## Volume per atom, formation energy and bulk modulus of crystals of space group Pm that contain germanium

The table below lists the volume per atom, formation energy and bulk modulus of 9 crystals of space group Pm that contain germanium, calculated with PET-OMAD-S in UPET.

\begin{tabular}{lrrr}
\hline
crystal & volume per atom (Å³) & formation energy (eV/atom) & bulk modulus (GPa) \\
\hline
GeSn2Pb & 33.151 & 0.134 & 40 \\
Hf3Si5Ge4C4 & 14.597 & -0.048 & 120 \\
Si9GeC2 & 16.243 & 0.139 & 108 \\
Pd2Pt2Si3Ge & 15.033 & -0.650 & 165 \\
Si4GeSn2C5 & 13.244 & 0.203 & 146 \\
Ge2SnN4 & 13.536 & -0.019 & 102 \\
Ge6Te2Se3S & 22.944 & -0.189 & 42 \\
HfGe5N8 & 13.065 & -0.378 & 149 \\
HfSi3GeSnN8 & 12.639 & -0.809 & 153 \\
\hline
\end{tabular}

The bulk modulus ranges from 40 GPa for GeSn2Pb to 165 GPa for Pd2Pt2Si3Ge. Crystals with a higher bulk modulus tend to have a smaller volume per atom, although the relation is not strict. Against this tendency, Pd2Pt2Si3Ge has a higher bulk modulus than Si4GeSn2C5 (165 GPa and 146 GPa) but a larger volume per atom (15.033 Å³ and 13.244 Å³). A comparison of group means shows that the 5 crystals that contain silicon average 138 GPa in bulk modulus, and the others 83 GPa.